The table lists Young's modulus, maximum zone-centre phonon frequency without LO shift, longitudinal speed of sound and transverse speed of sound for 16 crystals that contain lutetium. All values were calculated with MACE-MPA-0 in MACE.

```
crystal,structure,Young's modulus (GPa),"max. phonon at Γ, no LO shift (cm⁻¹)",longitudinal speed of sound (km/s),transverse speed of sound (km/s)
LuBi2,Cmce,50.43,92.3,2.7,1.3
LuHg,CsCl type,78.64,60.5,2.9,1.5
LuZrHf2,P-6m2,104.60,101.4,3.5,2.0
LuZnAlPd,F-43m,39.59,213.5,3.7,1.2
LuPdGe,P6_3mc,104.82,198.2,4.0,2.0
LuS,rock salt,124.38,259.1,4.4,2.3
Lu2ScGaS6,P-6m2,61.85,365.8,4.7,2.2
Lu2MgHfO6,R3,189.52,642.8,5.3,2.9
LuScTa2O8,P2,169.28,795.6,5.5,2.8
Lu2GaInO6,P-6m2,176.03,661.2,5.6,2.9
LuIn2N3,Immm,250.94,493.2,5.6,3.2
LuGaIn2O6,P-6m2,149.71,637.4,5.6,2.8
LuWO4,Cmmm,201.98,760.9,5.6,2.9
LuYScAlO6,R3,200.47,611.1,6.7,3.6
LuScSi2O7,C2,182.06,1064.5,7.2,3.8
LuSc3AlN5,R3m,352.16,670.4,8.2,4.9
```

Where the maximum zone-centre phonon frequency without LO shift is higher, the longitudinal speed of sound is usually higher too. The tendency fails for LuScTa2O8 and LuYScAlO6. The maximum zone-centre phonon frequency without LO shift is 795.6 cm⁻¹ for LuScTa2O8 and 611.1 cm⁻¹ for LuYScAlO6. The longitudinal speed of sound is 5.5 km/s for LuScTa2O8 and 6.7 km/s for LuYScAlO6, so that of LuScTa2O8 is lower.